Computed volume per atom and band gap across crystals that contain thallium

I run PBEsol calculations in the unnamed code for 7 crystals that contain thallium, and the table shows the resulting volume per atom and band gap. The mean atomic mass is not a calculated result. It follows from the formula alone.

```
crystal	volume per atom (Å³)	band gap (eV)	mean atomic mass (u)
TlBr (CsCl type)	30.0	1.6	142.14
AlTlF4 (P4/mmm)	14.0	4.2	51.23
TlI (CsCl type)	35.4	1.5	165.64
Tl2O (antifluorite)	22.2	0.0	141.59
Na2GaTlF6 (Fm-3m)	17.4	3.4	43.41
TlCl (CsCl type)	26.8	1.8	119.91
TlPt (P6/mmm)	23.0	0.0	199.73
```

Crystals with a higher mean atomic mass mostly have a larger volume per atom as well, though not without exception. Against this tendency, TlPt has a higher mean atomic mass than TlBr (199.73 u against 142.14 u) and yet a smaller volume per atom (23.0 Å³ against 30.0 Å³). TlI has the largest volume per atom in the table, 35.4 Å³, and AlTlF4 the smallest, 14.0 Å³. Take TlCl 26.8 Å³, TlBr 30.0 Å³, TlI 35.4 Å³: one element moves down its group, and each step raises the volume per atom.